## Comparison of films that contain magnesium by ionisation energy, band gap and electron affinity

We calculated the ionisation energy, band gap and electron affinity for 19 films that contain magnesium using HSE06@PBE in GPAW, and the results are gathered in the table. The crystal structures were relaxed beforehand with r2SCAN, a different method from the one used for the values here.

```
crystal            crystal structure    film  ionisation energy (eV)  band gap (eV)  electron affinity (eV)
MgO(001)                   rock salt   6.3 Å                    6.50            5.1                   1.436
MgHf2O5(001)                    Cmcm  15.5 Å                    6.66            5.2                   1.461
MgS(001)                   rock salt  10.4 Å                    6.23            4.0                   2.232
Mg2Ge(111)              antifluorite   7.3 Å                    3.61            1.2                   2.445
Mg4Se3S(11-20)                 P-6m2   4.5 Å                    6.48            3.5                   2.991
SrMgSe2(110)                  P4/mmm   5.9 Å                    5.34            2.3                   3.001
MgZn2Te3(100)                   Imm2   8.7 Å                    5.89            2.9                   3.026
MgZnO2(010)                   Pmc2_1  16.8 Å                    6.51            3.5                   3.040
Mg2PCl(11-20)                  P-6m2  13.4 Å                    5.44            2.3                   3.117
Mg3HgSe2S2(11-20)               P3m1   4.1 Å                    6.70            3.5                   3.191
Mg2SnS3(10-10)                 P-3m1   6.6 Å                    6.24            3.0                   3.272
MgCdTe2(11-20)                   R3m   6.9 Å                    5.92            2.6                   3.329
MgS2(11-20)                     R-3m   9.8 Å                    5.64            2.1                   3.526
Mg3ZnCd2Te6(010)                  Cm  20.4 Å                    5.91            2.3                   3.565
MgCd2S3(010)                    Imm2   6.1 Å                    6.79            3.1                   3.639
MgHgTe2(11-20)                   R3m   6.9 Å                    5.67            2.0                   3.688
MgCdHgTe3(010)                  Imm2   9.2 Å                    5.73            2.0                   3.743
MgHg2Te3(100)                  I-4m2   6.9 Å                    5.48            1.7                   3.791
MgGeN2(11-20)                    R3m   4.8 Å                    6.01            1.8                   4.204
```

The band gap spans a range from 1.2 eV for Mg2Ge(111) up to 5.2 eV for MgHf2O5(001), which mark the smallest and largest values in the set. Crystals with a higher ionisation energy tend to have a larger band gap as well, though the trend has exceptions. There are exceptions, MgGeN2(11-20) among them. Its ionisation energy (6.01 eV) is higher than that of SrMgSe2(110) (5.34 eV), while its band gap (1.8 eV) is smaller than that of SrMgSe2(110) (2.3 eV). MgCd2S3(010) is another exception. Its ionisation energy is higher than that of MgO(001) (6.79 eV against 6.50 eV), yet its band gap, at 3.1 eV, is smaller than the 5.1 eV of MgO(001). MgHf2O5(001) and Mg3HgSe2S2(11-20) have nearly the same ionisation energy (6.66 eV and 6.70 eV), but their band gaps differ clearly: 5.2 eV against 3.5 eV.